Survey of crystals that contain tellurium with respect to density of states near the Fermi level and Fermi velocity

For 17 crystals that contain tellurium, the density of states near the Fermi level and Fermi velocity were calculated with PBEsol using GPAW. The results are collected in the following table. Prior to these calculations, all structures were relaxed with PBE. The mean atomic mass is obtained from the composition and does not depend on the calculations.

```
crystal  structure  mean atomic mass (u)  DOS within 0.2 eV of the Fermi level (states/eV per atom)  mean Fermi velocity (×10⁵ m/s)
NbBiTe2      P-3m1                139.27                                                      0.928                            3.48
BiTe     rock salt                168.29                                                      0.822                           11.62
KTiTeO        Pmm2                 57.64                                                      0.624                            1.88
Cu2TeSe      P-6m2                 83.42                                                      0.580                            6.14
NiTe2    CdI2 type                104.63                                                      0.562                            5.62
PdTe2    CdI2 type                120.54                                                      0.496                            6.34
MnCuTe2      P-3m1                 93.42                                                      0.493                            4.72
AlCuTe2       R-3m                 86.43                                                      0.474                            5.63
GaInTe2       R-3m                109.94                                                      0.455                            8.47
In2TeN        R-3m                 92.81                                                      0.396                            6.95
Hg2TeSe       Amm2                151.94                                                      0.371                            5.79
AlAgTe2       R-3m                 97.51                                                      0.366                            5.25
CrAuTe2      P-3m1                126.04                                                      0.364                            5.20
MgZnTe2     P4/mmm                 86.22                                                      0.357                            3.92
Al2TeN        R-3m                 48.89                                                      0.315                            7.82
MnCdTe2      P-3m1                105.64                                                      0.291                            3.80
MnCdTe2     P4/mmm                105.64                                                      0.259                            6.07
```

Of the crystals in the table, NbBiTe2 has the highest density of states near the Fermi level at 0.928 states/eV per atom, and MnCdTe2 (P4/mmm) the lowest at 0.259 states/eV per atom. No clear relation between the density of states near the Fermi level and the mean atomic mass can be seen in this table. For Hg2TeSe and AlAgTe2, the density of states near the Fermi level values of 0.371 states/eV per atom and 0.366 states/eV per atom are nearly equal, whereas the mean atomic mass values of 151.94 u and 97.51 u are not.